Calculated maximum gap near the Fermi level and distance to the site's neighbours of point defects in crystals that contain sulfur

Using GPAW at the PBEsol level, we have calculated the maximum gap near the Fermi level and distance to the site's neighbours of 13 point defects in crystals that contain sulfur. The results are collected in the table below.

| crystal | crystal structure | defect | max. gap near the Fermi level (eV) | mean distance to neighbours (Å) |
|---|---|---|---|---|
| GeS | – | P-doped, sheet, cell of 32 atoms | 0.82 | 2.5003 |
| Hf3Se2S4 | – | 12.5% Br, sheet | 0.66 | 2.7891 |
| Ge2TeS | R3m | 14.3% Bi | 0.32 | 2.9172 |
| Ag2S | Cmcm | Br-doped, −2.4% biaxial strain in the (001) plane, cell of 24 atoms | 0.34 | 2.7997 |
| Mo2TeSeS2 | – | 8.33% Fe, sheet | 0.40 | 2.3749 |
| Al2SeS | – | 4.17% Cd, sheet | 1.41 | 2.5672 |
| MgZn2CdS4 | R3m | In-doped, cell of 32 atoms | 1.32 | 2.5648 |
| Pt3Se4S2 | – | Te-doped, sheet, cell of 27 atoms | 1.27 | 2.6290 |
| AgGaS2 | I-42d | 25% Cd | 0.55 | 2.5439 |
| MgCdSeS | R3m | 25% Br | 1.40 | 2.8155 |
| Zn2SeS | P6_3mc | 12.5% P | 1.40 | 2.2958 |
| MoTeS | – | 14.3% P, sheet | 0.74 | 2.3975 |
| Ga2HgS4 | I-4 | Cd-doped, cell of 35 atoms | 1.69 | 2.5158 |

Values of the distance to the site's neighbours range from 2.2958 Å for Zn2SeS with 12.5% P to 2.9172 Å for Ge2TeS with 14.3% Bi. Within this set, the distance to the site's neighbours shows no evident dependence on the maximum gap near the Fermi level.